8 crystals of four elements are listed below with their minimum direct gap, effective hole mass and effective electron mass. All values were calculated with TPSS in Quantum ESPRESSO. Geometries come from an earlier relaxation with r2SCAN.

\begin{tabular}{lrrrr}
\hline
crystal & structure & minimum direct gap (eV) & hole mass (mₑ) & electron mass (mₑ) \\
\hline
Li5PS4Cl2 & Amm2 & 3.06 & 1.5 & 1.23 \\
TaNbV2O10 & Pm & 1.49 & 2.0 & 0.77 \\
Ba2ZrTiO6 & P4/mmm & 2.56 & 1.3 & 0.62 \\
Ba3BPO7 & P6\_3mc & 4.00 & 1.9 & 0.60 \\
Ba3AlPO7 & P6\_3mc & 3.84 & 1.4 & 0.52 \\
Ba2CaB2O6 & R-3m & 4.60 & 1.6 & 0.50 \\
Ba2MgB2O6 & R-3m & 5.10 & 1.3 & 0.49 \\
Ba2ZnB2O6 & R-3m & 4.03 & 1.3 & 0.46 \\
\hline
\end{tabular}

A larger minimum direct gap mostly goes with a smaller effective electron mass in this table. Compare Li5PS4Cl2 and TaNbV2O10: minimum direct gap 3.06 eV against 1.49 eV, effective electron mass 1.23 mₑ against 0.77 mₑ. Despite the larger minimum direct gap, Li5PS4Cl2 has the larger effective electron mass. The 4 crystals that contain boron have a mean minimum direct gap of 4.43 eV, the others one of 2.74 eV. Range of the minimum direct gap: from 1.49 eV for TaNbV2O10 to 5.10 eV for Ba2MgB2O6.